Minimum direct gap and effective electron mass for a set of crystals of space group C2 that contain oxygen

The following 7 crystals of space group C2 that contain oxygen were calculated with PW91 in GPAW 26.7.0, and the table gives their minimum direct gap and effective electron mass. The calculations were performed on structures previously relaxed with PBEsol.

```
crystal    minimum direct gap (eV)  electron mass (mₑ)
Si3GeO8                        4.9               0.711
Si2GePbO8                      2.0               0.824
LuScSi2O7                      4.9               2.326
ScInSi2O7                      3.7               0.545
ScGaSi2O7                      4.2               0.676
LaScSi2O7                      4.9               2.301
Si2GeO6                        5.0               0.537
```

Within this set, the minimum direct gap does not follow the effective electron mass in any evident way. At the upper end of the minimum direct gap range is Si2GeO6 with 5.0 eV. At the lower end is Si2GePbO8 with 2.0 eV. The effective electron mass of ScInSi2O7 (0.545 mₑ) is close to that of Si2GeO6 (0.537 mₑ), while their minimum direct gaps differ markedly: 3.7 eV against 5.0 eV.